Computed electron affinity, surface energy, minimum direct gap and ionisation energy of films that contain tellurium

In the following table you will find 9 films that contain tellurium together with their electron affinity, surface energy, minimum direct gap and ionisation energy. All of these numbers were calculated with PBE in PySCF.

| crystal | crystal structure | film | electron affinity (eV) | surface energy (J/m²) | minimum direct gap (eV) | ionisation energy (eV) |
|---|---|---|---|---|---|---|
| HgTe(110) | zinc blende | 11.7 Å | 4.32 | 0.11 | 0.580 | 4.90 |
| RbCuTe(100) | P4/nmm | 9.4 Å | 2.25 | 0.13 | 0.625 | 2.85 |
| SnPbTeS(11-20) | R3m | 6.6 Å | 4.02 | 0.36 | 0.707 | 4.47 |
| Pb3Te2Se(11-20) | P-3m1 | 9.1 Å | 3.63 | 0.25 | 0.931 | 4.55 |
| Pb2TeSe(11-20) | R-3m | 9.0 Å | 3.75 | 0.24 | 1.068 | 4.79 |
| Tl2CdSnTe4(100) | I-42m | 8.7 Å | 4.31 | 0.12 | 1.086 | 5.37 |
| HfSiTe4(110) | Cmc2_1 | 3.8 Å | 3.63 | 0.31 | 1.399 | 4.99 |
| CdSnTeSe(11-20) | R3m | 6.5 Å | 3.49 | 0.14 | 1.527 | 4.88 |
| Zn2TeSe(11-20) | P3m1 | 6.3 Å | 3.59 | 0.20 | 2.061 | 5.65 |

The minimum direct gap ranges from 0.580 eV for HgTe(110) to 2.061 eV for Zn2TeSe(11-20). Crystals with a higher ionisation energy mostly have a larger minimum direct gap as well.

HgTe(110) and Pb3Te2Se(11-20) go against this: with 4.90 eV against 4.55 eV, HgTe(110) has the higher ionisation energy, while its minimum direct gap (0.580 eV) is smaller than that of Pb3Te2Se(11-20) (0.931 eV). Averaged over the 4 crystals that contain selenium, the minimum direct gap is 1.397 eV, compared with 0.879 eV for the remaining crystals. The ionisation energy of HgTe(110) (4.90 eV) is close to that of HfSiTe4(110) (4.99 eV). Their minimum direct gaps, however, differ clearly, at 0.580 eV and 1.399 eV.